This table collects calculated density of states near the Fermi level and work function for 12 sheets that contain sulfur, obtained with LDA in VASP 6.6.1. Structure relaxation had been done separately with PBE+D3(BJ).

| crystal | form | DOS within 0.2 eV of the Fermi level (states/eV per atom) | work function (eV) |
|---|---|---|---|
| ReMoS4 | 2 layers | 0.5 | 4.66 |
| TaSnS4 | 2 layers | 0.4 | 5.81 |
| ReSeS | 2 layers | 0.6 | 4.49 |
| FeS | single layer | 0.5 | 5.06 |
| NbS2 | turned 180°, S over S | 0.8 | 6.33 |
| TaMoS4 | 2 layers | 0.5 | 6.23 |
| MnS2 | turned 180°, S over S | 0.5 | 6.01 |
| TiS2 | 4 layers | 0.2 | 6.07 |
| HfTeS | 3 layers | 0.2 | 4.94 |
| NbWSe3S | 2 layers | 0.6 | 5.80 |
| ReWS4 | 2 layers | 0.4 | 4.53 |
| SnTeS | 4 layers | 0.4 | 5.70 |

Sorting by the density of states near the Fermi level gives no clear order in the work function. For the 3 crystals that contain rhenium, the mean work function is 4.56 eV, against 5.77 eV for the rest. NbS2 has the largest work function in the set, 6.33 eV, while ReSeS has the smallest work function, 4.49 eV.